For 9 crystals that contain silicon, the table gives the density and Debye temperature as obtained from MACE-MPA-0+D3(BJ) calculations carried out with MACE.

```
crystal,structure,density (g/cm³),elastic Debye temperature (K)
CuSiBiS,R3m,6.14,218.4
SiGe2SnO8,Pmmm,5.90,704.0
LuInSi2O7,C2,5.59,493.6
Zn4Si3GeSb8,P-4,5.25,204.8
Zr3Si3N8,P-6,4.25,279.1
TiSiO4,I4_1md,4.23,920.4
Sc2SiSnO7,Cm,4.05,482.6
ZnSiO3,Amm2,3.55,498.9
CaMg7Si4,P-43m,2.10,474.9
```

The density does not follow the Debye temperature in any recognisable way here. Although the Debye temperature is almost equal for Sc2SiSnO7 (482.6 K) and CaMg7Si4 (474.9 K), the density differs markedly, 4.05 g/cm³ against 2.10 g/cm³.